### Table of band gap and ionisation energy for films that contain oxygen

This table holds calculated band gap and ionisation energy for 18 films that contain oxygen, obtained with LDA in CP2K.

```
crystal              crystal structure                     film  band gap (eV)  ionisation energy (eV)
SnSiO4(100)                     Pmn2_1                    8.9 Å          0.514                     6.7
Ag2O(111)                        Pn-3m                    8.1 Å          0.544                     5.5
TiSiO4(100)                       Cmmm                    9.4 Å          0.631                     7.8
SnO2(001)                         Pbcn                   10.5 Å          0.638                     7.7
Mn2As2O7(110)                     C2/m                   10.4 Å          0.690                     5.2
SnSO(001)                        P2_13                   11.5 Å          0.941                     6.4
Zn5Cd3Hg2O10(11-20)                  –   8 Å, Hg at the surface          1.027                     6.4
Mg2Zn5Cd3O10(11-20)                  –   8 Å, Mg at the surface          1.079                     5.8
MgZnO2(110)                     P4/mmm                    4.3 Å          1.168                     4.7
HgSO4(100)                      Pmn2_1                   16.4 Å          1.391                     7.8
ScAl5O9(0001)                        –  13 Å, Sc at the surface          2.481                     3.5
ScZnAlO4(11-20)                    R3m                    4.9 Å          2.490                     6.1
LaYO3(11-20)                      P3m1                    5.7 Å          2.500                     4.1
CaSnO3(10-11)                      R-3                    4.5 Å          2.527                     4.9
BiPO4(100)                        Cmcm                   10.5 Å          2.987                     7.7
SiGeN2O(100)                      P2_1                   19.1 Å          3.334                     7.1
AlGaO3(100)                       C2/m                   11.8 Å          3.336                     7.4
Al2O3(100)                        C2/m                   11.4 Å          4.514                     7.2
```

ScZnAlO4(11-20) (2.490 eV) and LaYO3(11-20) (2.500 eV) were close in band gap but far apart in ionisation energy, at 6.1 eV and 4.1 eV. Across the table, the band gap gave no clear indication of the ionisation energy.